Table of band gap, density and mean nearest-neighbour distance for crystals that contain beryllium

For 16 crystals that contain beryllium we calculated the band gap, density and mean nearest-neighbour distance with LDA in SIESTA, and the results are gathered in the table below.

```
crystal          structure  band gap (eV)  density (g/cm³)  mean nearest-neighbour distance (Å)
ZnBe3O4                 Pm            3.9             4.15                                1.665
Be5SeS4              I-4m2            2.7             2.95                                2.088
LiBeAgS2             I-4m2            1.5             4.33                                2.347
Be2AsI                P3m1            1.3             4.47                                2.239
LiBeP               P4/nmm            1.1             2.09                                2.309
BeCd2Se3              P3m1            1.0             5.59                                2.404
Be2SbI                P3m1            0.6             4.69                                2.390
BeCd2HgSe4            Pmm2            0.5             6.38                                2.421
Be2Cd4Te3Se3          P3m1            0.3             5.78                                2.479
TiBeN2               P-6m2            0.0             3.30                                1.796
Zn2BeSe3              Immm            0.0             6.12                                2.528
MnBe2Co            Heusler            0.0             6.33                                2.240
BeAu                 P2_13            0.0            13.83                                2.471
Be2Si         antifluorite            0.0             2.17                                2.254
Be2BiBr               P3m1            0.0             5.81                                2.400
BeAu             CsCl type            0.0            13.92                                2.518
```

The density ranges from 2.09 g/cm³ for LiBeP up to 13.92 g/cm³ for BeAu (CsCl type). As a rule of thumb for this table, a larger mean nearest-neighbour distance goes along with a higher density, though not in every case. The tendency does not hold for LiBeP and ZnBe3O4. Although the mean nearest-neighbour distance of LiBeP is larger (2.309 Å against 1.665 Å), its density is lower than that of ZnBe3O4 (2.09 g/cm³ against 4.15 g/cm³).